# Calculated minimum optical phonon frequency, lattice parameter b and maximum zone-centre phonon frequency without LO shift for crystals of space group P2/m that contain carbon

For 11 crystals of space group P2/m that contain carbon, the minimum optical phonon frequency, lattice parameter b and maximum zone-centre phonon frequency without LO shift were calculated with PET-MAD-S 1.6, using UPET 0.3.1, and are listed in the table.

| crystal | min. optical phonon at Γ (cm⁻¹) | b (Å) | max. phonon at Γ, no LO shift (cm⁻¹) |
|---|---|---|---|
| Zr3Hf3CN5 | 104.69 | 3.236 | 593 |
| Hf3Nb3CN5 | −91.48 | 3.169 | 646 |
| TiTaNb2C4 | 106.64 | 3.142 | 652 |
| Ti8CN3 | 131.18 | 3.043 | 658 |
| Hf3Ti3CN5 | 105.20 | 3.129 | 671 |
| ZrTa2Mo3C6 | −66.09 | 3.139 | 677 |
| Hf3Mo3CN5 | −228.07 | 3.109 | 703 |
| ZrTi2MoC4 | 49.55 | 3.130 | 727 |
| Li3AgB4C4 | −41.86 | 2.765 | 1038 |
| AgAuB4C4 | 26.99 | 2.720 | 1048 |
| Li3AuB4C4 | −90.10 | 2.737 | 1111 |

The largest lattice parameter b in the table belongs to Zr3Hf3CN5, at 3.236 Å, and the smallest to AgAuB4C4, at 2.720 Å. As a rule, the maximum zone-centre phonon frequency without LO shift is lower where the lattice parameter b is larger, though the trend is not strict. Compare ZrTi2MoC4 with Ti8CN3: the lattice parameter b is 3.130 Å for ZrTi2MoC4 and 3.043 Å for Ti8CN3, so ZrTi2MoC4 has the larger lattice parameter b. Its maximum zone-centre phonon frequency without LO shift, however, is higher, 727 cm⁻¹ against 658 cm⁻¹. On average, the lattice parameter b is 2.741 Å for the 3 crystals that contain boron, and 3.137 Å for the rest. In this table, a negative phonon frequency stands for an imaginary frequency. It means that the structure is not stable in this form.